**Calculated values of distance to the site's neighbours, change in volume per atom and substitution energy across antimony-doped crystals**

The table below lists the distance to the site's neighbours, change in volume per atom and substitution energy of 14 antimony-doped crystals, calculated with SevenNet-l3i5+D3(BJ) in SevenNet.

```
crystal     crystal structure                                                              defect  mean distance to neighbours (Å)  change in volume (%)  substitution energy (eV)
Mo2Se3S                  P3m1                                          Sb-doped, cell of 24 atoms                             2.70                  4.10                     3.444
ZrHfGe2O8               I-4m2                                          Sb-doped, cell of 36 atoms                             1.91                  2.16                     2.585
W2Mo2Se3S5               P3m1                                          Sb-doped, cell of 36 atoms                             2.70                  1.79                     2.216
W3MoS8                   Pmm2                                          Sb-doped, cell of 24 atoms                             2.71                  2.52                     2.196
GeSn3O8                  Immm                                          Sb-doped, cell of 24 atoms                             2.07                  1.51                     1.298
MoTeSe                 P6_3mc  Sb-doped, +1% biaxial strain in the (0001) plane, cell of 24 atoms                             2.69                  0.59                     1.202
Cd2TeSe                  P3m1                                          Sb-doped, cell of 36 atoms                             2.77                  0.31                     1.174
ZrHfSnSe6                P3m1                                          Sb-doped, cell of 36 atoms                             2.90                 -0.29                     1.077
Ba2ZrSnO6              P4/mmm                                          Sb-doped, cell of 40 atoms                             2.03                  0.15                     0.809
SnSe2               CdI2 type                                          Sb-doped, cell of 27 atoms                             2.75                 -0.42                     0.618
W4Te3Se5                 P3m1                                          Sb-doped, cell of 36 atoms                             2.75                 -0.04                     0.424
FeSe2                    Pnnm                                          Sb-doped, cell of 24 atoms                             2.51                  1.93                     0.419
TaBiO4                    P-1                                          Sb-doped, cell of 24 atoms                             2.44                 -0.02                     0.408
Se                     P3_221                                          Sb-doped, cell of 27 atoms                             2.69                 -0.45                    -0.349
```

- Sb-doped Mo2Se3S tops the table for substitution energy with 3.444 eV, while Sb-doped Se comes last with -0.349 eV.
- There is a broad tendency for a higher substitution energy to go with a larger change in volume per atom.
- Sb-doped Cd2TeSe and Sb-doped FeSe2 go against this tendency. Sb-doped Cd2TeSe has the higher substitution energy (1.174 eV against 0.419 eV), yet its change in volume per atom is smaller (0.31 % against 1.93 %).
- Another such case is Sb-doped SnSe2. Its substitution energy is higher than that of Sb-doped TaBiO4 (0.618 eV and 0.408 eV respectively), yet its change in volume per atom is smaller (-0.42 % as opposed to -0.02 %).
- The 3 crystals that contain sulfur have a mean substitution energy of 2.619 eV, compared with 0.879 eV for the rest.
- For Sb-doped W4Te3Se5, the substitution energy is 0.424 eV and the change in volume per atom -0.04 %. For Sb-doped FeSe2, the figures are 0.419 eV and 1.93 %, so a similar substitution energy comes with a clearly different change in volume per atom.

The defects are neutral, and their energies are for atoms exchanged with the pure elements.